Calculations with LDA in VASP 6.6.1 supply the maximum gap near the Fermi level and substitution energy of the 8 sulfur-doped crystals gathered in the following table.

| crystal | crystal structure | defect | max. gap near the Fermi level (eV) | substitution energy (eV) |
|---|---|---|---|---|
| Cs2HgF4 | I4/mmm | S-doped, −1.5% biaxial strain in the (001) plane, cell of 35 atoms | 1.84 | 4.558 |
| HfSn3O8 | C2/m | S-doped, cell of 24 atoms | 2.02 | 4.237 |
| ZrAsBr | – | S-doped, sheet, cell of 36 atoms | 1.28 | 0.929 |
| Ga2InAsP2 | P3m1 | S-doped, cell of 24 atoms | 0.36 | 0.137 |
| AlN | wurtzite | S-doped, cell of 36 atoms | 3.97 | 4.772 |
| Al5AsP4 | R3m | S-doped, cell of 40 atoms | 1.32 | -0.424 |
| MgZn4CdO6 | P3m1 | S-doped, cell of 36 atoms | 0.61 | 2.462 |
| Si3Ge3N8 | Pm | S-doped, cell of 28 atoms | 1.75 | 3.818 |

A higher substitution energy is, for the most part, accompanied by a larger maximum gap near the Fermi level. Against this tendency, S-doped MgZn4CdO6 has a higher substitution energy than S-doped Al5AsP4 (2.462 eV against -0.424 eV) but a smaller maximum gap near the Fermi level (0.61 eV against 1.32 eV). The maximum gap near the Fermi level ranges from 0.36 eV for S-doped Ga2InAsP2 to 3.97 eV for S-doped AlN.

Here the defects carry no charge, and their energies assume exchange of atoms with the pure elements.